This table summarises the minimum direct gaps of 13 crystals that contain oxygen. The values are not measured but were calculated with vdW-DF-cx in Quantum ESPRESSO. The structures used here are those obtained from a previous relaxation with r2SCAN. Of the quantities listed, only the mean atomic mass is independent of the calculations, since it is fixed by the formula.

| crystal | structure | minimum direct gap (eV) | mean atomic mass (u) |
|---|---|---|---|
| LaTaO4 | P2/c | 4.229 | 64 |
| WO3 | P6/mmm | 1.378 | 58 |
| YNbO4 | P2_1 | 3.008 | 41 |
| VAg3O4 | C2/c | 1.157 | 55 |
| Sc3InO6 | Pm | 2.780 | 35 |
| AgBiO2 | R-3m | 2.026 | 87 |
| CO2 | P6_222 | 6.471 | 15 |
| CO2 | P3_121 | 6.405 | 15 |
| GaAgO2 | R-3m | 1.806 | 52 |
| LaClO | P4/nmm | 3.980 | 63 |
| CO2 | rutile | 0.931 | 15 |
| LaScAl2O6 | Imm2 | 3.694 | 33 |
| InAgO2 | R-3m | 0.993 | 64 |

The mean atomic mass and the minimum direct gap show no discernible correlation here. LaClO and InAgO2 have nearly the same mean atomic mass, 63 u and 64 u, yet clearly different values of minimum direct gap, 3.980 eV and 0.993 eV. At the extremes of the table are CO2 (P6_222), whose minimum direct gap of 6.471 eV is the largest minimum direct gap listed, and CO2 (rutile), whose minimum direct gap of 0.931 eV is the smallest minimum direct gap.